## Table of density and formation energy for crystals of space group R-3m that contain copper

The table lists the density and formation energy of 15 crystals of space group R-3m that contain copper, calculated with WC in SIESTA.

```
crystal   density (g/cm³)  formation energy (eV/atom)
NiCu2Ag             9.729                      0.1511
CuPTe2              6.796                      0.1501
CoCu                9.282                      0.1481
CuAuTe2             9.813                      0.1327
CuSbTe2             7.341                      0.0355
NiCu                9.416                      0.0196
InCuTe2             7.383                     -0.0845
Mg2CuAg3            6.819                     -0.0983
Mg2Cu3Ag            6.320                     -0.1124
InCu3O2             6.051                     -0.3978
KCu3O2              4.465                     -0.5733
NaCu3O2             4.776                     -0.6068
GaCuO2              6.242                     -1.3789
CuCrO2              5.701                     -1.5122
TiCuO2              5.422                     -2.0800
```

The density ranges from 4.465 g/cm³ for KCu3O2 to 9.813 g/cm³ for CuAuTe2. Crystals with a higher formation energy generally have a higher density as well. One departure from the trend concerns CuPTe2 and NiCu. The formation energy is 0.1501 eV/atom for CuPTe2 and 0.0196 eV/atom for NiCu, while the density is 6.796 g/cm³ and 9.416 g/cm³ respectively, so the density of CuPTe2 is lower. Likewise, KCu3O2 and CuCrO2 do not follow the pattern. With -0.5733 eV/atom, KCu3O2 has the higher formation energy of the two, compared with -1.5122 eV/atom for CuCrO2, yet the density of KCu3O2 (4.465 g/cm³) is lower than that of CuCrO2 (5.701 g/cm³).